Here we have 9 crystals of three elements, and the table gives their density of states near the Fermi level and Fermi velocity as we calculate them with WC in Quantum ESPRESSO 7.5. Before these calculations, we relax the crystal structures with a different method, PBEsol. We work out the mean atomic mass from the formula, so it isn't a result of the calculations.

```
crystal  structure  DOS within 0.2 eV of the Fermi level (states/eV per atom)  mean atomic mass (u)  mean Fermi velocity (×10⁵ m/s)
LiInO       P4/mmm                                                       0.15                    46                            7.77
ZrWN2        P-3m1                                                       0.28                    76                            3.98
TaWN2         Imm2                                                       0.34                    98                            5.60
ZrTaGe2       Pmm2                                                       0.48                   104                            5.49
Ni2NCl       P-4m2                                                       0.50                    42                            1.45
NbMoN         P3m1                                                       0.60                    68                            5.48
Ni2BrN       P-4m2                                                       0.70                    53                            2.28
NbInNi2     P4/mmm                                                       0.74                    81                            3.07
FeCoPt2       Pmmm                                                       1.82                   126                            2.24
```

The table shows a clear tendency. Crystals whose density of states near the Fermi level is higher mostly have a Fermi velocity that is lower. Take NbInNi2 and Ni2NCl. The density of states near the Fermi level of NbInNi2 is higher, 0.74 states/eV per atom against 0.50 states/eV per atom, but its Fermi velocity, 3.07 ×10⁵ m/s, is higher than that of Ni2NCl, 1.45 ×10⁵ m/s. Of all these crystals, Ni2NCl shows the lowest Fermi velocity at 1.45 ×10⁵ m/s, while LiInO reaches 7.77 ×10⁵ m/s, the highest Fermi velocity here. We get a mean Fermi velocity of 2.27 ×10⁵ m/s for the 3 crystals that contain nickel and 5.09 ×10⁵ m/s for all the others.